## Crystals of space group P-6m2: formation energy, density of states near the Fermi level and density

Formation energy, density of states near the Fermi level and density were calculated for 12 crystals of space group P-6m2 with AM05 in VASP 6.6.1 and are collected below. Mean atomic mass is not a calculated result. It follows from the formula.

```
crystal,formation energy (eV/atom),DOS within 0.2 eV of the Fermi level (states/eV per atom),density (g/cm³),mean atomic mass (u)
Co5Pd,0.0685,0.887,10.0,66.85
Sc3Mn3Sn2,-0.0690,0.790,6.2,67.14
Mg3Au,-0.1836,0.345,5.5,67.47
Ni3Cu3Sn2,-0.1376,0.538,9.6,75.52
Mn2CoIrGe2,-0.1848,0.721,10.9,84.38
Zr3Mn3Sn2,-0.0043,0.978,7.6,84.49
Ge2PbC,0.6790,0.111,7.3,91.12
Zn3Au,-0.0815,0.215,10.9,98.28
Cd3Pb3B2C2,1.1901,0.404,8.8,100.45
SrPbP,-0.4245,0.350,6.3,108.60
Ta3Mn3Sn2,0.1192,0.848,12.2,118.14
VPt4Ge,-0.3066,0.960,17.0,150.65
```

In this set, mean atomic mass does not follow formation energy in any clear way. Crystals that contain lead: 3, mean formation energy 0.4815 eV/atom. All others: mean −0.0866 eV/atom. Range of formation energy: from −0.4245 eV/atom for SrPbP to 1.1901 eV/atom for Cd3Pb3B2C2.